The minimum direct gap, effective hole mass and effective electron mass of crystals of three elements

For 8 crystals of three elements, we calculated the minimum direct gap, effective hole mass and effective electron mass with PBEsol+U, using SIESTA. The results are collected in the table below. The geometries used throughout were relaxed beforehand with PBEsol, a different method from the one used for the properties. The mean atomic mass is not produced by the calculations but is fixed by the formula.

| crystal | mean atomic mass (u) | minimum direct gap (eV) | hole mass (mₑ) | electron mass (mₑ) |
|---|---|---|---|---|
| Si3GeO8 (P2) | 23.7 | 4.1 | 1.1 | 0.42 |
| LaNbO4 (Pmc2_1) | 49.3 | 2.9 | 1.3 | 1.90 |
| ZrHfO4 (Pc) | 55.6 | 4.1 | 1.8 | 1.83 |
| Ti3GeO8 (P2) | 28.7 | 2.7 | 1.8 | 1.37 |
| Li8SnO6 (P6_3cm) | 18.0 | 2.4 | 2.0 | 0.57 |
| Si3GeO8 (C2) | 23.7 | 4.8 | 2.3 | 0.69 |
| ZrSnO4 (Pc) | 45.7 | 3.0 | 2.4 | 0.54 |
| Si3SnO8 (C2) | 27.6 | 3.5 | 3.8 | 0.81 |

Si3GeO8 (C2) has the largest minimum direct gap in the table, at 4.8 eV, and Li8SnO6 has the smallest minimum direct gap, at 2.4 eV. Knowing the effective electron mass of a crystal in this set says little about its minimum direct gap. The mean minimum direct gap is 4.1 eV among the 3 entries that contain silicon and 3.0 eV among those that do not.